For 11 crystals of space group R3m, the minimum direct gap and volume per atom were calculated with PBEsol using the unnamed plane-wave code and are given below.

```
crystal     minimum direct gap (eV)  volume per atom (Å³)
Al3Ga4Sb7                     0.347                28.803
MgCd3Te4                      0.929                33.960
AlBN2                         3.828                 8.188
NaHO                          3.403                 9.990
Zn2Cd5Se6S                    0.558                25.919
ZnCdSe2                       0.628                25.148
CaAl4As4Se                    1.118                24.620
GaAl3N4                       3.056                10.708
Si3GeO8                       4.744                17.980
LaYO2F2                       4.474                14.217
Tl3SbS3                       1.169                26.725
```

The volume per atom and the minimum direct gap tend to run in opposite directions: a larger volume per atom usually comes with a smaller minimum direct gap. Si3GeO8 does not follow this tendency: its volume per atom is larger than that of NaHO (17.980 Å³ compared with 9.990 Å³), yet its minimum direct gap is larger (4.744 eV compared with 3.403 eV). The same holds for MgCd3Te4 relative to Zn2Cd5Se6S: the volume per atom is larger for MgCd3Te4 (33.960 Å³ vs. 25.919 Å³), whereas the minimum direct gap is larger (0.929 eV vs. 0.558 eV).